The table lists the ionisation energy, band gap and electron affinity of 13 films that contain phosphorus. We calculate all values with LDA in GPAW 26.7.0. The calculations use crystal structures that we relax beforehand with r2SCAN.

| crystal | crystal structure | film | ionisation energy (eV) | band gap (eV) | electron affinity (eV) |
|---|---|---|---|---|---|
| CaZn2P2(10-11) | P-3m1 | 12.3 Å | 4.99 | 0.9 | 4.095 |
| Ga2InAsP2(010) | Cm | 8.0 Å | 5.40 | 1.2 | 4.238 |
| Ga3Sb2P(100) | Imm2 | 8.3 Å | 5.00 | 0.8 | 4.196 |
| BPS4(100) | I-4 | 13.2 Å | 5.34 | 2.1 | 3.279 |
| BP(10-10) | wurtzite | 13.8 Å | 5.15 | 0.4 | 4.707 |
| AlGaInP3(010) | Cm | 7.9 Å | 5.65 | 1.3 | 4.328 |
| AlGa2P3(100) | C2 | 11.6 Å | 5.61 | 1.1 | 4.482 |
| Ga4InP5(010) | Cm | 7.8 Å | 5.54 | 1.2 | 4.339 |
| Cd2PCl(11-20) | P3m1 | 8.6 Å | 5.54 | 0.7 | 4.801 |
| GaInP2(11-20) | R3m | 4.0 Å | 5.74 | 1.8 | 3.926 |
| AlIn2AsP2(010) | Cm | 10.3 Å | 5.41 | 1.0 | 4.391 |
| Al2AsP(11-20) | R3m | 3.9 Å | 6.05 | 2.1 | 3.939 |
| GaAlP2(11-20) | P3m1 | 9.6 Å | 5.79 | 1.6 | 4.151 |

Cd2PCl(11-20) has the largest electron affinity in the table (4.801 eV), and BPS4(100) has the smallest electron affinity (3.279 eV). The band gap and the electron affinity mostly move in opposite directions: a larger band gap usually comes with a smaller electron affinity. Compared with CaZn2P2(10-11), AlGaInP3(010) goes against the trend. It has a larger band gap, 1.3 eV instead of 0.9 eV, and still its electron affinity of 4.328 eV is larger than the 4.095 eV of CaZn2P2(10-11).